Maximum shift of a host atom, defect formation energy and maximum atomic spin moment across point defects in crystals that contain nitrogen

The table lists the maximum shift of a host atom, defect formation energy and maximum atomic spin moment of 8 point defects in crystals that contain nitrogen, calculated with PBE in VASP.

```
crystal    crystal structure                                                                defect  max. shift of a host atom (Å)  defect formation energy (eV)  max. spin moment of an atom (μB)
Sr2LiCoN2           P4_2/mnm                                   Li-on-Co antisite, cell of 24 atoms                           0.10                         0.359                              1.54
Si2CN4                  Aea2                             N vacancy (3-fold site), cell of 27 atoms                           0.50                         5.004                              0.17
Mg2SiSnN4                I-4                                   Mg-on-Si antisite, cell of 40 atoms                           0.27                         5.499                              0.21
Al2GaBN4                Aem2                                          Ga vacancy, cell of 31 atoms                           0.15                         5.947                              0.47
MgSnN2                  P3m1  Mg vacancy, −2% biaxial strain in the (0001) plane, cell of 35 atoms                           0.20                         6.133                              0.38
AlGa6InN8              P-42m                            Ga vacancy (site 1 of 3), cell of 31 atoms                           0.24                         6.793                              0.45
AlGa4InN6               P3m1                            Ga vacancy (site 2 of 4), cell of 35 atoms                           0.26                         6.858                              0.48
Si2GeN4                I-42d                                          Si vacancy, cell of 27 atoms                           0.16                        10.207                              0.47
```

The Li-on-Co antisite in Sr2LiCoN2 has the largest maximum atomic spin moment in the table, 1.54 μB, and the N vacancy in Si2CN4 the smallest maximum atomic spin moment, 0.17 μB. Maximum shift of a host atom and maximum atomic spin moment mostly run opposite: a larger maximum shift of a host atom usually comes with a smaller maximum atomic spin moment. Compare the Ga vacancy in AlGa4InN6 and the Mg vacancy in MgSnN2: the maximum shift of a host atom of the Ga vacancy in AlGa4InN6 is larger (0.26 Å against 0.20 Å), but its maximum atomic spin moment is larger (0.48 μB against 0.38 μB). Of the crystals, 3 contain silicon. Their mean maximum atomic spin moment is 0.28 μB, against 0.66 μB for the others. Defect energies are for neutral defects, with atoms exchanged with the pure elements.